# Band gaps in crystals of two elements

I ran PBE+D4 calculations in the unnamed code on 11 crystals of two elements to get their band gaps. The table gives the results. The mean atomic mass is not a result of the calculations. It follows directly from the formula. PBE+D4 usually gives band gaps below the measured values.

| crystal | structure | band gap (eV) | mean atomic mass (u) |
|---|---|---|---|
| BN | rock salt | 1.3 | 12.41 |
| ZrH2 | I4/mmm | 0.0 | 31.08 |
| SrO2 | I4/mmm | 3.0 | 39.87 |
| ZrO2 | Pca2_1 | 3.9 | 41.07 |
| SrF2 | fluorite | 6.9 | 41.87 |
| ZnSe | rock salt | 0.0 | 72.18 |
| ZnTe | zinc blende | 1.3 | 96.49 |
| InI | Cmcm | 1.2 | 120.86 |
| CsI | rock salt | 3.9 | 129.91 |
| PbI2 | P3m1 | 2.2 | 153.67 |
| AuI | P4_2/ncm | 1.3 | 161.94 |

Knowing the band gap of a crystal in this table tells me little about its mean atomic mass.